**Lattice parameter a and maximum zone-centre phonon frequency without LO shift for a set of crystals of space group Imm2 that contain arsenic**

This table holds calculated lattice parameter a and maximum zone-centre phonon frequency without LO shift for 11 crystals of space group Imm2 that contain arsenic. The method is SevenNet-0, the program SevenNet.

| crystal | a (Å) | max. phonon at Γ, no LO shift (cm⁻¹) |
|---|---|---|
| Al3SbAsP | 4.06 | 376.76 |
| In3SbAsP | 4.38 | 273.80 |
| Ga3SbAsP | 4.06 | 311.21 |
| In5Sb2As3 | 4.49 | 192.74 |
| GaIn4As4P | 4.25 | 293.55 |
| Al3As2P | 3.99 | 386.03 |
| AlIn2SbAs2 | 4.30 | 303.45 |
| TaNb5As2P4 | 3.36 | 330.30 |
| Ga5Sb4As | 4.32 | 192.36 |
| La2GaPd2As | 4.18 | 191.63 |
| TaNbAsP | 3.37 | 315.10 |

The lattice parameter a mostly falls as the maximum zone-centre phonon frequency without LO shift rises: a higher maximum zone-centre phonon frequency without LO shift tends to mean a smaller lattice parameter a. In3SbAsP and La2GaPd2As run against this: In3SbAsP has the higher maximum zone-centre phonon frequency without LO shift (273.80 cm⁻¹ against 191.63 cm⁻¹), yet its lattice parameter a is larger (4.38 Å against 4.18 Å). One more counterexample is given by Al3SbAsP and TaNbAsP. The maximum zone-centre phonon frequency without LO shift of Al3SbAsP, 376.76 cm⁻¹, is higher than the 315.10 cm⁻¹ of TaNbAsP, yet the lattice parameter a of Al3SbAsP, 4.06 Å, is larger than the 3.37 Å of TaNbAsP. In the series Al3SbAsP 376.76 cm⁻¹, Ga3SbAsP 311.21 cm⁻¹, In3SbAsP 273.80 cm⁻¹, one element moves down its group and the maximum zone-centre phonon frequency without LO shift falls at each step. At 386.03 cm⁻¹, the maximum zone-centre phonon frequency without LO shift of Al3As2P is the highest in the table. At 191.63 cm⁻¹, that of La2GaPd2As is the lowest. Averaged over the 7 crystals that contain phosphorus, the maximum zone-centre phonon frequency without LO shift is 326.68 cm⁻¹, against 220.05 cm⁻¹ for the others.